**Calculated longitudinal speed of sound, linear thermal expansion coefficient at 300 K and density of crystals of three elements**

The table below lists the longitudinal speed of sound, linear thermal expansion coefficient at 300 K and density of 9 crystals of three elements, as calculated with PET-OMAD-S in UPET 0.3.1.

\begin{tabular}{lrrr}
\hline
crystal & longitudinal speed of sound (km/s) & linear thermal expansion at 300 K (×10⁻⁶/K) & density (g/cm³) \\
\hline
LaSnPb2 (P4/mmm) & 2.543 & 22.84 & 9.8 \\
LuMg3Sc2 (P-3m1) & 4.380 & 15.28 & 4.0 \\
AlCuPt2 (P4/mmm) & 4.610 & 9.76 & 14.7 \\
Sc3AlN4 (Imm2) & 8.595 & 7.09 & 3.7 \\
Be4Te3S (P-43m) & 5.037 & 8.45 & 4.7 \\
Al3PN2 (I-4m2) & 8.944 & 2.71 & 2.9 \\
Li8Te3S (Pm-3m) & 4.107 & 25.98 & 3.2 \\
Sc3TiRu4 (Im-3m) & 5.417 & 9.07 & 7.9 \\
Mg2TeS (P3m1) & 4.271 & 3.29 & 3.1 \\
\hline
\end{tabular}

Of the crystals listed, Li8Te3S has the largest linear thermal expansion coefficient at 300 K, at 25.98 ×10⁻⁶/K, and Al3PN2 the smallest linear thermal expansion coefficient at 300 K, at 2.71 ×10⁻⁶/K. Crystals with a larger linear thermal expansion coefficient at 300 K tend, on the whole, to have a lower longitudinal speed of sound.

Sc3TiRu4 departs from this tendency. Its linear thermal expansion coefficient at 300 K is larger than that of Mg2TeS (9.07 ×10⁻⁶/K against 3.29 ×10⁻⁶/K), yet its longitudinal speed of sound is higher (5.417 km/s against 4.271 km/s). The 3 crystals that contain aluminium have a mean linear thermal expansion coefficient at 300 K of 6.52 ×10⁻⁶/K, compared with 14.15 ×10⁻⁶/K for the remainder.